## Calculated Young's modulus, elastic constant C33, elastic constant C44 and mean nearest-neighbour distance for crystals that contain aluminium

We run PET-MAD-S 1.6 calculations in UPET on 8 crystals that contain aluminium and collect their Young's modulus, elastic constant C33, elastic constant C44 and mean nearest-neighbour distance in the table below.

| crystal | structure | Young's modulus (GPa) | C33 (GPa) | C44 (GPa) | mean nearest-neighbour distance (Å) |
|---|---|---|---|---|---|
| Al2Se3 | R-3c | 107 | 146 | 35.74 | 2.5268 |
| AlGa4As4N | R3m | 65 | 176 | 37.97 | 2.2922 |
| AlB2AsP2 | P3m1 | 207 | 301 | 76.33 | 2.0360 |
| Al2CdCu | P-3m1 | 77 | 135 | 13.50 | 2.5035 |
| TiTa5Al2C4 | P3m1 | 272 | 248 | 156.18 | 2.2831 |
| TiNbAl6 | P4/mmm | 217 | 226 | 101.36 | 2.7088 |
| AlInB2Sb4 | P-4m2 | 93 | 120 | 48.00 | 2.4440 |
| Al3AsN2 | P3m1 | 156 | 290 | 67.61 | 1.9828 |

TiTa5Al2C4 has the highest elastic constant C44 in the table, 156.18 GPa, and Al2CdCu has the lowest, 13.50 GPa. If we compare any two crystals, the one with the higher elastic constant C44 most often has the higher Young's modulus as well. AlGa4As4N breaks this: its elastic constant C44 is 37.97 GPa against 35.74 GPa for Al2Se3, so it has the higher elastic constant C44, yet its Young's modulus of 65 GPa is lower than the 107 GPa of Al2Se3.